## Listing of effective electron mass and effective hole mass for crystals of four elements

Below are 8 crystals of four elements with their effective electron mass and effective hole mass, each calculated in SIESTA using vdW-DF-cx. These calculations use structures relaxed earlier with PBEsol.

```
crystal     structure  electron mass (mₑ)  hole mass (mₑ)
AlIn4As3P2      I-4m2                0.04             0.1
AlGa2In3N6       P31m                0.10             0.3
Sr2HfPbO6      P4/mmm                0.21             0.7
TiGe2SnO6      P4/mmm                0.28             1.4
MgTaNbO6      P-42_1m                2.01             1.9
LiNbZnO4       P4_122                0.92             2.6
Y2SiGeO7           Cm                0.48             3.0
Si2SnPbO8          Pm                0.28             3.4
```

As a rule, where the effective electron mass is larger, the effective hole mass is larger too. Not every pair follows the rule. The effective electron mass of MgTaNbO6 is larger than that of Si2SnPbO8, 2.01 mₑ against 0.28 mₑ, yet its effective hole mass, 1.9 mₑ, is smaller than that of Si2SnPbO8, 3.4 mₑ. The effective hole mass is largest for Si2SnPbO8, at 3.4 mₑ, and smallest for AlIn4As3P2, at 0.1 mₑ.